# Films that contain nickel: work function, net spin moment per atom and surface energy

The table we put together listed the work function, net spin moment per atom and surface energy of 8 films that contain nickel, all calculated with PBEsol+SOC in VASP 6.6.1. We did not relax the structures in these runs. That had been done beforehand with PBEsol.

| crystal | crystal structure | film | work function (eV) | net moment per atom (μB) | surface energy (J/m²) |
|---|---|---|---|---|---|
| CoNi(11-20) | WC type | 3.7 Å | 4.6 | 1.294 | 2.872 |
| Co4Ni(100) | C2/m | 10.6 Å | 4.6 | 1.466 | 2.835 |
| FeNi(110) | P4/mmm | 8.7 Å | 4.7 | 1.675 | 2.744 |
| FeNi3(311) | Cu3Au type | 4.2 Å | 4.8 | 1.249 | 2.737 |
| AlNi3(311) | Cu3Au type | 4.2 Å | 4.7 | 0.149 | 2.641 |
| CoNi2(0001) | P-3m1 | 6.0 Å | 5.0 | 1.062 | 2.169 |
| MnGaNi2(100) | I4/mmm | 3.7 Å | 4.4 | 1.134 | 2.044 |
| InNi3(10-10) | P6_3/mmc | 4.6 Å | 4.5 | 0.227 | 1.532 |

Of all the crystals, CoNi2(0001) had the largest work function, 5.0 eV, and MnGaNi2(100) had the smallest work function, 4.4 eV. The surface energies and work functions in the table did not line up in any clear way.